Calculated mean nearest-neighbour distance, density and formation energy for crystals that contain silicon

I calculated the mean nearest-neighbour distance, density and formation energy of 7 crystals that contain silicon with SevenNet-0+D3(BJ) in SevenNet 0.13.0, and the results are in the table below.

| crystal | structure | mean nearest-neighbour distance (Å) | density (g/cm³) | formation energy (eV/atom) |
|---|---|---|---|---|
| TiSi3O8 | C2 | 1.6413 | 2.1 | -2.86 |
| Si3GeO8 | Cmmm | 1.7855 | 4.8 | -2.50 |
| Be2SiSnN4 | Aem2 | 1.7775 | 4.8 | -0.84 |
| Ti2SiSnO8 | Cmm2 | 1.8776 | 5.0 | -2.62 |
| Si3SnO8 | Cmmm | 1.8120 | 5.1 | -2.42 |
| Ga4SiSnO10 | Amm2 | 1.8801 | 5.4 | -1.99 |
| HfSiSn2O8 | C2/m | 1.9124 | 7.1 | -2.42 |

- The density ranges from 2.1 g/cm³ for TiSi3O8 to 7.1 g/cm³ for HfSiSn2O8.
- Looking down the columns, the crystals with the higher density usually also have the larger mean nearest-neighbour distance.
- This does not hold for Si3SnO8 and Ti2SiSnO8. Although Si3SnO8 has a higher density, 5.1 g/cm³ against 5.0 g/cm³, its mean nearest-neighbour distance of 1.8120 Å is smaller than the 1.8776 Å of Ti2SiSnO8.

These results don't settle whether the crystals can be made. Some of them exist only on paper.